**Distance to the site's neighbours and density of states near the Fermi level computed for a set of point defects in crystals that contain cobalt**

We report the distance to the site's neighbours and density of states near the Fermi level of 7 point defects in crystals that contain cobalt. All values were computed with PBEsol in VASP.

```
crystal     crystal structure                      defect  mean distance to neighbours (Å)  DOS within 0.4 eV of the Fermi level (states/eV per atom)
ZrCoH3                   Cmcm                      25% Ni                             1.73                                                        0.4
TiCo2NiSi2             Pmc2_1                      25% Al                             2.57                                                        0.7
ZrGaCo2               Heusler  Al-doped, cell of 32 atoms                             2.58                                                        0.6
CoCuSn2                 P-3m1                      25% Zn                             2.68                                                        0.6
Fe3Co2Pd               P4/mmm                    16.7% Pt                             2.74                                                        0.9
TiNbCo4                 F-43m  Hf-doped, cell of 24 atoms                             2.80                                                        1.4
AlCoAg                   P3m1  Pb-doped, cell of 27 atoms                             2.91                                                        0.8
```

In most cases, the crystals with a larger distance to the site's neighbours also have a higher density of states near the Fermi level. Compare CoCuSn2 with 25% Zn with TiCo2NiSi2 with 25% Al. The distance to the site's neighbours is larger for CoCuSn2 with 25% Zn (2.68 Å against 2.57 Å). The density of states near the Fermi level is lower for CoCuSn2 with 25% Zn (0.6 states/eV per atom against 0.7 states/eV per atom). The distance to the site's neighbours spans from 1.73 Å for ZrCoH3 with 25% Ni to 2.91 Å for Pb-doped AlCoAg.